## Point defects in crystals that contain gallium: substitution energy, change in volume per atom and distance to the site's neighbours

We calculated the substitution energy, change in volume per atom and distance to the site's neighbours of 10 point defects in crystals that contain gallium with PBEsol, using VASP, and collect the values below.

```
crystal,crystal structure,defect,substitution energy (eV),change in volume (%),mean distance to neighbours (Å)
MgAlGaO4,Imma,"Cu-doped, cell of 28 atoms",5.2,-0.2,1.9635
AlGa5N6,R3,"C-doped, cell of 48 atoms",3.9,0.5,1.9485
MgGa2O4,Imma,"Zn-doped, cell of 28 atoms",3.0,0.6,2.0564
ScGa2InO6,R3,"Zn-doped, cell of 40 atoms",2.3,-1.0,2.1631
Al4GaSb4P,R3m,"Ge-doped, cell of 40 atoms",1.2,0.4,2.6293
Ga2SbP,P3m1,"Pb-doped, cell of 36 atoms",1.2,2.3,2.7911
AlGa2Sb2As,Imm2,"Sn-doped, cell of 30 atoms",1.0,2.1,2.7780
Ga2InN3,P6_3mc,"Zn-doped, cell of 36 atoms",0.6,-1.7,1.9922
AlGa3Sb4,Amm2,"Sn-doped, cell of 32 atoms",0.6,0.0,2.6117
GaIn2As3,I-4m2,"Se-doped, cell of 30 atoms",0.0,1.2,2.6664
```

In most pairs of crystals, the one with the larger change in volume per atom also has the larger distance to the site's neighbours. C-doped AlGa5N6 and Zn-doped ScGa2InO6 go against this tendency. C-doped AlGa5N6 has the larger change in volume per atom (0.5 % against -1.0 %), yet its distance to the site's neighbours, 1.9485 Å, is smaller than that of Zn-doped ScGa2InO6, 2.1631 Å. The 3 crystals that contain indium have a mean change in volume per atom of -0.5 %, the others one of 0.8 %. No crystal in the table exceeds the change in volume per atom of Pb-doped Ga2SbP, and none falls below that of Zn-doped Ga2InN3. Energies below refer to neutral defects, with atoms added or removed by exchange with the pure elements.